Summary of minimum direct gap and effective electron mass in crystals of space group I-4m2 that contain selenium

Below are minimum direct gap and effective electron mass of 6 crystals of space group I-4m2 that contain selenium, all computed with mBJ using VASP 6.6.1. Structures were relaxed beforehand with PBE.

| crystal | minimum direct gap (eV) | electron mass (mₑ) |
|---|---|---|
| RbCd2AsSe | 0.50 | 0.1 |
| Cd5Te3Se2 | 1.56 | 0.1 |
| Zn5Te3Se2 | 2.17 | 0.2 |
| Cd5TeSe2S2 | 1.67 | 0.2 |
| Mg5TeSe2S2 | 3.23 | 0.3 |
| Be4CdSe5 | 3.22 | 0.4 |

Broadly, a crystal with a larger effective electron mass also has a larger minimum direct gap. Compared with Mg5TeSe2S2, Be4CdSe5 has a larger effective electron mass (0.4 mₑ, 0.3 mₑ) and still a smaller minimum direct gap (3.22 eV, 3.23 eV).